### Table of minimum direct gaps for crystals that contain germanium

This table covers minimum direct gaps for 13 crystals that contain germanium. The numbers come from calculations. They were run in VASP with PBEsol0. These calculations used fixed structures. They had been relaxed earlier with PBEsol. One column is not computed: the mean atomic mass. It is taken from the formula.

| crystal | structure | minimum direct gap (eV) | mean atomic mass (u) |
|---|---|---|---|
| GeSiC2 | P-4m2 | 3.3 | 31.18 |
| Ge3P4 | P31c | 1.4 | 48.83 |
| Ge3N4 | P6_3/m | 4.2 | 39.13 |
| TiGeO4 | P-3m1 | 5.6 | 30.75 |
| Si3GeP4SeO | P1 | 2.5 | 37.58 |
| Zn2GeSnO6 | R3 | 3.9 | 41.81 |
| GeO2 | P3_121 | 6.1 | 34.88 |
| TiGe2SnO6 | P4/mmm | 3.8 | 40.78 |
| ZrGeO4 | Cmmm | 3.7 | 37.98 |
| HfNiGe | half-Heusler | 2.3 | 103.27 |
| Ge3As4 | P31c | 0.7 | 73.94 |
| GeSnO4 | Cmmm | 3.4 | 42.56 |
| Si2GeN4 | P2_1/m | 6.0 | 26.40 |

Among these crystals, GeO2 has the largest minimum direct gap. Ge3As4 has the smallest one. The minimum direct gap tends to go against the mean atomic mass. Crystals whose mean atomic mass is higher mostly have a minimum direct gap that is smaller. An exception is Ge3N4 compared with GeSiC2. Its mean atomic mass is higher: 39.13 u versus 31.18 u. Its minimum direct gap is larger: 4.2 eV versus 3.3 eV. GeSiC2 and TiGeO4 have nearly the same mean atomic mass: 31.18 u and 30.75 u. Their minimum direct gap differs clearly: 3.3 eV and 5.6 eV.